The following table gives 11 crystals that contain fluorine together with their formation energy and mean nearest-neighbour distance, as obtained from SevenNet-l3i5 calculations run in SevenNet.

| crystal | formation energy (eV/atom) | mean nearest-neighbour distance (Å) |
|---|---|---|
| CuAgF2 (P4/mmm) | -0.878 | 2.4002 |
| RbCOF3 (P2_1/c) | -2.045 | 1.6254 |
| Cs4PtRhF12 (P-3m1) | -2.243 | 2.2413 |
| SnF2 (fluorite) | -2.246 | 2.5516 |
| SnPbF4 (R-3m) | -2.346 | 2.5361 |
| K2Na3F5 (R-3m) | -2.737 | 2.4570 |
| Eu4Cl5F3 (P-43m) | -2.834 | 2.8375 |
| TaO2F (P4/mmm) | -2.909 | 1.9722 |
| BaSrCl2F2 (Imma) | -3.291 | 2.7674 |
| KTaF6 (P4_2/mcm) | -3.322 | 2.0199 |
| Rb2KScF6 (I4/m) | -3.367 | 2.2745 |

CuAgF2 stands out with the highest formation energy in the table (-0.878 eV/atom), while the lowest formation energy belongs to Rb2KScF6 (-3.367 eV/atom). The mean nearest-neighbour distance and the formation energy seem to vary independently in this set of crystals, with no clear pattern linking them. The mean formation energy is -3.142 eV/atom for the 3 crystals that contain potassium and -2.349 eV/atom for all other crystals in the table.